## Crystals that contain germanium: mean nearest-neighbour distance and density

The table lists the mean nearest-neighbour distance and density of 14 crystals that contain germanium, calculated with PET-OMat-S+D3(BJ) in UPET.

```
crystal            mean nearest-neighbour distance (Å)  density (g/cm³)
SiGeO4 (Fmmm)                                    1.652            2.328
Ge3Bi2O9 (P6_3/m)                                1.819            6.135
SiGe (P3m1)                                      2.390            3.926
La2GeI2 (R-3m)                                   3.147            5.519
Cd2GeSnP4 (I-4)                                  2.414            4.728
Si3GeO8 (Immm)                                   1.782            4.743
GeO2 (P3_121)                                    1.763            4.226
YInSiGeO7 (P1)                                   1.781            4.797
Si2GeSn3N8 (Pm)                                  1.844            5.168
Si7GeC8 (R3m)                                    1.886            3.624
SiGe2SnO8 (Pm)                                   1.873            5.918
GeSiC2 (P-4m2)                                   1.911            4.684
Ca3GeS (Imma)                                    2.745            2.708
GeO2 (I4_1/amd)                                  1.886            5.437
```

The table reveals no clear link between the mean nearest-neighbour distance and the density. SiGeO4 shows the smallest mean nearest-neighbour distance, 1.652 Å, and La2GeI2 the largest, 3.147 Å. Si7GeC8 and SiGe2SnO8 have nearly the same mean nearest-neighbour distance (1.886 Å and 1.873 Å) but clearly different densities (3.624 g/cm³ and 5.918 g/cm³).